## Values of lattice parameter c, volume per atom, lattice parameter b and formation energy in crystals of space group Pnnm

The table lists the lattice parameter c, volume per atom, lattice parameter b and formation energy of 7 crystals of space group Pnnm, calculated with revPBE in SIESTA.

| crystal | c (Å) | volume per atom (Å³) | b (Å) | formation energy (eV/atom) |
|---|---|---|---|---|
| NiP2 | 3.5016 | 14.27 | 5.5271 | -0.3377 |
| NiPb2 | 3.5625 | 24.91 | 6.6142 | 0.2115 |
| RuS2 | 3.6111 | 15.88 | 5.7064 | -0.5117 |
| NiAs2 | 3.6119 | 17.37 | 5.9048 | -0.1598 |
| IrS2 | 3.6440 | 17.09 | 5.7010 | -0.2613 |
| PtS2 | 3.6937 | 18.57 | 5.6078 | -0.0957 |
| NiSb2 | 3.9213 | 22.30 | 6.4359 | -0.0639 |

Of all entries, the largest volume per atom belongs to NiPb2 (24.91 Å³) and the smallest volume per atom to NiP2 (14.27 Å³). The volume per atom and the formation energy tend to rise together in this table. Take RuS2 and NiP2. The volume per atom of RuS2 is larger, 15.88 Å³ against 14.27 Å³, but its formation energy, -0.5117 eV/atom, is lower than that of NiP2, -0.3377 eV/atom. Along the series NiP2 14.27 Å³, NiAs2 17.37 Å³, NiSb2 22.30 Å³, in which a single element descends one group, each step gives a higher value of the volume per atom.

As is usual for revPBE, the volumes come out slightly too large and the densities correspondingly slightly too small.